Data set: net spin moment per atom and mean nearest-neighbour distance of films with (110) faces

We calculate the net spin moment per atom and mean nearest-neighbour distance of 11 films with (110) faces with PBEsol, running Quantum ESPRESSO, and collect the results in this table.

| crystal | crystal structure | film | net moment per atom (μB) | mean nearest-neighbour distance (Å) |
|---|---|---|---|---|
| V2MnFe(110) | P4/mmm | 8.0 Å | 0.1 | 2.367 |
| CoSi2(110) | P4/mmm | 7.6 Å | 0.0 | 2.261 |
| MnBe2Co(110) | Heusler | 5.6 Å | 0.9 | 2.235 |
| MnNi2Sn(110) | Heusler | 8.4 Å | 1.1 | 2.504 |
| FeCu3(110) | – | 10 Å, Fe at the surface | 0.8 | 2.488 |
| Mn2CoNi(110) | P4/mmm | 4.0 Å | 2.2 | 2.377 |
| TiFeRu2(110) | – | 9 Å, Fe at the surface | 0.9 | 2.514 |
| CoPt(110) | P4/mmm | 3.8 Å | 1.3 | 2.463 |
| MnAu4(110) | I4/m | 4.6 Å | 0.8 | 2.685 |
| Co2Ni(110) | I4/mmm | 3.4 Å | 1.4 | 2.341 |
| VNiSi(110) | half-Heusler | 5.7 Å | 0.1 | 2.293 |

We see no clear link between the net spin moment per atom and the mean nearest-neighbour distance across this table. Mn2CoNi(110) has the largest net spin moment per atom in the table, at 2.2 μB, and CoSi2(110) has the smallest, at 0.0 μB.